## Exercise: gap between filled and empty levels and defect formation energy across point defects in crystals that contain tellurium

Consider 10 point defects in crystals that contain tellurium. For each of them, gap between filled and empty levels and defect formation energy were calculated with PBE, using Quantum ESPRESSO 7.5, and the results are collected in the table.

\begin{tabular}{lrrrr}
\hline
crystal & crystal structure & defect & gap between filled and empty levels (eV) & defect formation energy (eV) \\
\hline
MgCdTe2 & R3m & Mg-on-Cd antisite, cell of 28 atoms & 1.369 & -0.86 \\
Mg2ZnCdTe4 & P3m1 & Li interstitial, cell of 33 atoms & 0.000 & 0.17 \\
AgAuTe4 & P2/c & Ag-on-Au antisite, cell of 24 atoms & 0.000 & 0.31 \\
ZnCd2HgTe4 & I-4 & Hg-on-Cd antisite (site 1 of 2), cell of 40 atoms & 0.188 & 0.62 \\
Hg2TeS & P-4m2 & Hg-on-Te antisite, −0.5\% biaxial strain in the (001) plane, cell of 32 atoms & 0.033 & 0.94 \\
SnTe & rock salt & Cu interstitial, cell of 33 atoms & 0.000 & 1.15 \\
Na2Te & antifluorite & Te interstitial, cell of 25 atoms & 1.245 & 1.43 \\
GaTe & – & Te-on-Ga antisite, sheet, cell of 36 atoms & 0.000 & 1.43 \\
ZnTe & wurtzite & Zn interstitial, cell of 37 atoms & 0.200 & 1.70 \\
Zn3Cd3TeSe3S2 & P31m & Te-on-Cd antisite, cell of 36 atoms & 0.000 & 2.84 \\
\hline
\end{tabular}

No clear connection between defect formation energy and gap between filled and empty levels can be read from these values.

The defects are neutral, and their energies are for atoms exchanged with the pure elements.